Numerical results for crystals that contain silicon: mean nearest-neighbour distance and density

For 20 crystals that contain silicon, the mean nearest-neighbour distance and density were calculated with MEAM, using LAMMPS 22 Jul 2025, and are listed below. The calculations do not determine the mean atomic mass, which the formula gives.

\begin{tabular}{lrrrr}
\hline
crystal & structure & mean nearest-neighbour distance (Å) & density (g/cm³) & mean atomic mass (u) \\
\hline
SiC & Iba2 & 1.7825 & 3.44 & 20 \\
Si2C3 & I-4m2 & 1.7900 & 3.38 & 18 \\
Si5C3 & Pm & 1.8216 & 2.90 & 22 \\
Si2C & C2/m & 1.8235 & 2.84 & 23 \\
Si7C5 & P3m1 & 1.8547 & 3.02 & 21 \\
SiC & wurtzite & 1.8854 & 3.22 & 20 \\
SiC & P6\_3mc & 1.8858 & 3.22 & 20 \\
SiC & P3m1 & 1.8860 & 3.22 & 20 \\
Si5C3 & P3m1 & 1.9442 & 2.90 & 22 \\
Si5C3 & Cm & 1.9768 & 2.89 & 22 \\
Si3C & Pmn2\_1 & 1.9878 & 2.64 & 24 \\
Si2C & P3m1 & 1.9888 & 2.97 & 23 \\
Si5C3 & P-43m & 2.0025 & 2.86 & 22 \\
Si3C & R3m & 2.0612 & 2.62 & 24 \\
Si7C & R3 & 2.0856 & 2.78 & 26 \\
Si3C & P-4m2 & 2.0958 & 2.62 & 24 \\
Si5C & P3m1 & 2.1535 & 2.50 & 25 \\
Si7C & P-43m & 2.1687 & 2.46 & 26 \\
Si7C & Amm2 & 2.1766 & 2.45 & 26 \\
Si5C & I-4m2 & 2.1837 & 2.52 & 25 \\
\hline
\end{tabular}

The density ranges from 2.45 g/cm³ for Si7C (Amm2) to 3.44 g/cm³ for SiC (Iba2). As a tendency, the crystals with the higher mean atomic masses have the lower densities. Compared with Si5C3 (Cm), Si2C (P3m1) has a higher mean atomic mass (23 u against 22 u) but a density that is higher (2.97 g/cm³ against 2.89 g/cm³). This pair runs against the tendency.